Calculated lattice parameter a, Young's modulus and elastic constant C12 of crystals of the Cu3Au type

This table collects PW91 results for the lattice parameter a, Young's modulus and elastic constant C12 of 7 crystals of the Cu3Au type. I performed the calculations with GPAW.

\begin{tabular}{lrrr}
\hline
crystal & a (Å) & Young's modulus (GPa) & C12 (GPa) \\
\hline
PtMo3 & 3.966 & 300.41 & 216.9 \\
NiMo3 & 3.870 & 212.77 & 216.3 \\
YPt3 & 4.123 & 186.52 & 135.0 \\
LuAl3 & 4.193 & 145.82 & 38.7 \\
Al3Rh & 3.882 & 112.42 & 101.4 \\
LiAl3 & 4.036 & 97.80 & 33.0 \\
YPb3 & 4.883 & 26.29 & 48.1 \\
\hline
\end{tabular}

Of all entries, PtMo3 has the highest elastic constant C12 (216.9 GPa) and LiAl3 the lowest (33.0 GPa). As a rule, though not without exceptions, the crystals with a higher elastic constant C12 are also those whose Young's modulus is higher. An exception: Al3Rh has a higher elastic constant C12 than LuAl3 (101.4 GPa against 38.7 GPa), yet its Young's modulus of 112.42 GPa is lower than the 145.82 GPa of LuAl3. I find a mean elastic constant C12 of 57.7 GPa for the 3 crystals that contain aluminium, and of 154.1 GPa for all others.